## Crystals of three elements: volume per atom and density

Calculated volume per atom and density are given for 13 crystals of three elements, using PET-OMat-S as implemented in UPET 0.3.1.

| crystal | structure | volume per atom (Å³) | density (g/cm³) |
|---|---|---|---|
| Cu2SiS3 | Cmc2_1 | 17.8 | 3.905 |
| GaAlAs2 | R-3m | 19.2 | 5.319 |
| Ga3As2N | Cmc2_1 | 18.8 | 5.484 |
| Zn2NiH4 | Cmmm | 8.2 | 5.590 |
| La2CdPb | Amm2 | 33.3 | 7.442 |
| CoNiSi | P3m1 | 10.8 | 7.502 |
| MgPbBi2 | P4/mmm | 29.7 | 9.090 |
| Hf3SnO8 | P-4m2 | 11.5 | 9.443 |
| ErNi4Ag | F-43m | 13.9 | 10.123 |
| LaPtSn | P-62m | 24.2 | 10.361 |
| Hf2TiN3 | Immm | 11.1 | 11.162 |
| CoIrMo2 | P3m1 | 14.3 | 12.828 |
| TmInAu2 | Heusler | 20.7 | 13.567 |

In this set, volume per atom and density appear unrelated. Throughout, density is obtained as mean atomic mass divided by volume per atom, with u and Å³ as units and a factor of 1.6605 to reach g/cm³.